Antimony-doped crystals and their calculated density of states near the Fermi level and change in volume per atom

This table gives the density of states near the Fermi level and change in volume per atom of 10 antimony-doped crystals, as obtained from PBEsol calculations carried out in VASP 6.6.1.

\begin{tabular}{lrrrr}
\hline
crystal & crystal structure & defect & DOS within 0.4 eV of the Fermi level (states/eV per atom) & change in volume (\%) \\
\hline
Si4GeC3 & P-43m & Sb-doped, cell of 32 atoms & 0.061 & 2.44 \\
SiGe4Sn & P3m1 & Sb-doped, cell of 24 atoms & 0.158 & 0.72 \\
Cd4TeSe3 & P4/mmm & Sb-doped, cell of 32 atoms & 0.330 & -0.16 \\
Sn4As3P & Pm-3m & Sb-doped, cell of 32 atoms & 0.357 & 1.41 \\
Ba2RuSnO6 & P4/mmm & Sb-doped, cell of 40 atoms & 0.374 & 0.20 \\
WMoN2 & P6\_3/mmc & Sb-doped, cell of 32 atoms & 0.410 & 2.27 \\
Nb2VCN2 & P-6m2 & Sb-doped, cell of 24 atoms & 0.438 & 4.09 \\
NbH & I4/mmm & Sb-doped, cell of 32 atoms & 0.549 & 0.82 \\
Co3Sn2S2 & R-3m & Sb-doped, cell of 28 atoms & 0.581 & 0.00 \\
MnAlGe & P4/nmm & Sb-doped, cell of 24 atoms & 0.582 & 2.07 \\
\hline
\end{tabular}

No clear trend links the change in volume per atom to the density of states near the Fermi level in this table. The density of states near the Fermi level ranges from 0.061 states/eV per atom for Sb-doped Si4GeC3 to 0.582 states/eV per atom for Sb-doped MnAlGe.